**Calculated surface energy, minimum direct gap and electron affinity of films with (001) faces**

For each of 8 films with (001) faces, the table lists the surface energy, minimum direct gap and electron affinity. These are computed values, obtained with PBEsol as implemented in VASP.

| crystal | crystal structure | film | surface energy (J/m²) | minimum direct gap (eV) | electron affinity (eV) |
|---|---|---|---|---|---|
| SiGeO4(001) | P2_1/c | 9.4 Å | 1.81 | 2.6 | 4.590 |
| NbGaO4(001) | P2/c | 9.9 Å | 1.31 | 2.6 | 4.389 |
| In2O3(001) | C2/m | 13.2 Å | 0.87 | 0.8 | 5.808 |
| Pb3TeSe2(001) | Immm | 19.8 Å | 0.45 | 0.2 | 4.248 |
| BaSe(001) | rock salt | 9.8 Å | 0.33 | 1.8 | 2.452 |
| Na2S(001) | Pnma | 4.2 Å | 0.32 | 1.6 | 1.405 |
| KCl(001) | rock salt | 12.4 Å | 0.13 | 5.0 | 1.236 |
| RbBr(001) | rock salt | 17.0 Å | 0.10 | 4.2 | 1.629 |

If one sorts the crystals by electron affinity, the surface energy mostly increases along with it: a larger electron affinity tends to come with a higher surface energy. Compare In2O3(001) with SiGeO4(001). The electron affinity of In2O3(001) is larger (5.808 eV against 4.590 eV), while its surface energy is lower (0.87 J/m² against 1.81 J/m²), contrary to the tendency. If we separate the 3 crystals that contain oxygen from the rest, their mean surface energy is 1.33 J/m², against 0.27 J/m² for the rest. No crystal in the table exceeds the surface energy of SiGeO4(001), which is 1.81 J/m², and none falls below that of RbBr(001), which is 0.10 J/m².